# Table of defect formation energy and maximum gap near the Fermi level for point defects in crystals that contain sulfur

7 point defects in crystals that contain sulfur with their defect formation energy and maximum gap near the Fermi level, calculated with LDA in VASP.

```
crystal     crystal structure                                                                  defect  defect formation energy (eV)  max. gap near the Fermi level (eV)
ZnIn2S4                spinel                                            In vacancy, cell of 27 atoms                           5.1                               1.126
Zn2BeS3                  P3m1                                       Be interstitial, cell of 25 atoms                           3.4                               0.929
ZnCdSeS                  P3m1  Zn vacancy, −1.5% biaxial strain in the (0001) plane, cell of 35 atoms                           2.7                               0.816
Pt3Se5S                     –                Pt-on-Se antisite (site 3 of 5), sheet, cell of 27 atoms                           2.3                               1.283
AlInS3               P6_3/mmc                                       In interstitial, cell of 31 atoms                           2.2                               0.319
ZnGa2Se2S2               Cmm2                                        H interstitial, cell of 29 atoms                           1.4                               1.272
ZnCd3S4                    Cm                                       Li interstitial, cell of 33 atoms                          -0.1                               1.105
```

Of all entries, the In vacancy in ZnIn2S4 has the highest defect formation energy and the Li interstitial in ZnCd3S4 the lowest defect formation energy, with 5.1 eV and -0.1 eV. In this table, defect formation energy does not follow maximum gap near the Fermi level in any clear way. Similar maximum gap near the Fermi level, different defect formation energy: the In vacancy in ZnIn2S4 has 1.126 eV and 5.1 eV, the Li interstitial in ZnCd3S4 has 1.105 eV and -0.1 eV. All defects are neutral. Energies assume exchange of atoms with the pure elements.